Crystals that contain silicon, density of states near the Fermi level, density and volume per atom

This table holds the calculated density of states near the Fermi level, density and volume per atom of 13 crystals that contain silicon. The calculations were done in VASP 6.6.1 at the PBE level. The mean atomic mass is taken from the formula of each crystal rather than from the calculations.

| crystal | DOS within 0.2 eV of the Fermi level (states/eV per atom) | density (g/cm³) | mean atomic mass (u) | volume per atom (Å³) |
|---|---|---|---|---|
| Si3Sn5 (P3m1) | 0.1 | 4.688 | 85 | 30.009 |
| Ti2PtWSi4 (Pm) | 0.4 | 8.082 | 73 | 15.076 |
| ScVSi2 (Pmc2_1) | 0.4 | 4.091 | 38 | 15.431 |
| Si5Ge2C3 (Imm2) | 0.2 | 3.913 | 32 | 13.652 |
| Zr3MoSi4 (Pm) | 0.6 | 5.949 | 60 | 16.815 |
| Si3Pb5C2 (Cm) | 0.4 | 7.822 | 114 | 24.292 |
| Ti2Co2SiGe (P-6m2) | 1.3 | 6.332 | 52 | 13.738 |
| HfNbSi2 (Cmmm) | 0.5 | 8.143 | 82 | 16.700 |
| NbSi (Cmmm) | 0.5 | 6.330 | 60 | 15.871 |
| SiBC (P-6m2) | 0.2 | 2.871 | 17 | 9.814 |
| CoNiSi2P2 (R3m) | 0.4 | 4.879 | 39 | 13.373 |
| SiPb2 (Imm2) | 0.2 | 7.019 | 147 | 34.896 |
| YFeSi (P4/nmm) | 0.9 | 5.405 | 58 | 17.699 |

Looking at the density column, the values range from 2.871 g/cm³ for SiBC up to 8.143 g/cm³ for HfNbSi2. In most cases, the crystal with the higher mean atomic mass also has the higher density. Si3Sn5 and Ti2Co2SiGe go against this tendency. With a mean atomic mass of 85 u, Si3Sn5 is above Ti2Co2SiGe (52 u), while the density of Si3Sn5, 4.688 g/cm³, is lower than that of Ti2Co2SiGe, 6.332 g/cm³. Si3Sn5 is less dense than Ti2Co2SiGe even though its atoms are heavier. This comes down to volume per atom alone, with 30.009 Å³ for Si3Sn5 against 13.738 Å³ for Ti2Co2SiGe.